# Computed density and lattice parameter a for crystals of space group P31m that contain nitrogen

For 11 crystals of space group P31m that contain nitrogen, the density and lattice parameter a were calculated with GFN1-xTB in tblite and are given in the table. The mean atomic mass is not a result of the calculations but follows from the formula.

<table>
<tr><th>crystal</th><th>density (g/cm³)</th><th>a (Å)</th><th>mean atomic mass (u)</th></tr>
<tr><td>ScIn5N6</td><td>6.67</td><td>5.995</td><td>58.59</td></tr>
<tr><td>In6As5N</td><td>5.84</td><td>7.178</td><td>89.79</td></tr>
<tr><td>In6As3P2N</td><td>5.44</td><td>7.142</td><td>82.47</td></tr>
<tr><td>B6As5N</td><td>5.37</td><td>5.533</td><td>37.79</td></tr>
<tr><td>B6As2PN3</td><td>4.19</td><td>5.173</td><td>23.97</td></tr>
<tr><td>B6AsN5</td><td>4.11</td><td>4.688</td><td>17.48</td></tr>
<tr><td>B6SbP2N3</td><td>4.01</td><td>5.326</td><td>24.22</td></tr>
<tr><td>AlB5N6</td><td>3.39</td><td>4.626</td><td>13.76</td></tr>
<tr><td>B6PN5</td><td>3.35</td><td>4.637</td><td>13.82</td></tr>
<tr><td>Al6As3P2N</td><td>3.26</td><td>6.609</td><td>38.55</td></tr>
<tr><td>B6P5N</td><td>3.00</td><td>5.385</td><td>19.48</td></tr>
</table>

Among these crystals, the lattice parameter a is largest for In6As5N (7.178 Å) and smallest for AlB5N6 (4.626 Å). Crystals with a higher mean atomic mass tend to have a larger lattice parameter a.

ScIn5N6 and Al6As3P2N are one exception to this tendency: ScIn5N6 has the higher mean atomic mass (58.59 u against 38.55 u), yet its lattice parameter a is smaller (5.995 Å against 6.609 Å). The mean lattice parameter a is 5.053 Å for the 7 crystals that contain boron and 6.731 Å for the others. A calculated result does not prove that a crystal can be made. Some of the crystals in this set exist only on paper.